Computed minimum direct gaps for a set of crystals that contain oxygen

The following table collects minimum direct gaps for 11 crystals that contain oxygen. These are calculated values, obtained with PBEsol+D3 using GPAW. Before these calculations, the structures had been relaxed with another method, r2SCAN. Unlike the other columns, the mean atomic mass does not come from the calculations but from the formula of each crystal.

```
crystal	minimum direct gap (eV)	mean atomic mass (u)
CeO2 (fluorite)	2.002	57.4
CsAgO (I4/mmm)	1.411	85.6
Na2HgO2 (I4/mmm)	1.775	55.7
NaAgO (I4/mmm)	1.406	49.0
GaAgO2 (R-3m)	1.846	52.4
KAlGeO4 (P31c)	3.870	29.0
Al2SiO5 (Pnnm)	4.992	20.3
BeO (P4_2/mnm)	7.159	12.5
Sr2MgPb2O7 (P-42_1m)	1.376	60.5
In2O3 (Pnma)	0.392	55.5
Ga2O3 (R-3c)	2.956	37.5
```

The minimum direct gap and the mean atomic mass tend to move in opposite directions: where the minimum direct gap is larger, the mean atomic mass is mostly lower. An exception is CeO2. Its minimum direct gap (2.002 eV) is larger than that of NaAgO (1.406 eV), while its mean atomic mass (57.4 u) is higher than that of NaAgO (49.0 u). The minimum direct gap ranges from 0.392 eV for In2O3 to 7.159 eV for BeO.